Maximum zone-centre phonon frequency without LO shift, elastic constant C33 and density for a set of crystals of four elements

For 11 crystals of four elements, the maximum zone-centre phonon frequency without LO shift, elastic constant C33 and density were calculated in UPET 0.3.1 at the PET-OMat-S level and are listed below.

```
crystal,structure,"max. phonon at Γ, no LO shift (cm⁻¹)",C33 (GPa),density (g/cm³)
Al2InSbP2,I-4m2,378.86,91,3.8
Al2GaSb2As,P3m1,343.13,108,4.4
Y2MnFeO6,P-6m2,712.99,231,4.9
Cs2LuAuI6,P4/mmm,135.90,8,5.0
Mn2Al2GaSi,P4mm,351.59,260,5.0
CaZnIN,R3m,335.50,85,5.2
Ti2VCN2,P-3m1,661.72,484,5.4
Cu2AuAsS4,P-42m,303.03,83,5.5
HfTi4CN4,R3m,647.59,447,7.1
LuMnIn2Ni4,R-3m,216.34,154,9.5
TaAlCoIr,P4mm,343.99,324,13.7
```

Elastic constant C33 and maximum zone-centre phonon frequency without LO shift tend to rise together here, with some exceptions. One exception: HfTi4CN4 has the higher elastic constant C33 (447 GPa against 231 GPa for Y2MnFeO6), yet its maximum zone-centre phonon frequency without LO shift (647.59 cm⁻¹) is lower than that of Y2MnFeO6 (712.99 cm⁻¹). The highest maximum zone-centre phonon frequency without LO shift in the table belongs to Y2MnFeO6 (712.99 cm⁻¹), the lowest to Cs2LuAuI6 (135.90 cm⁻¹).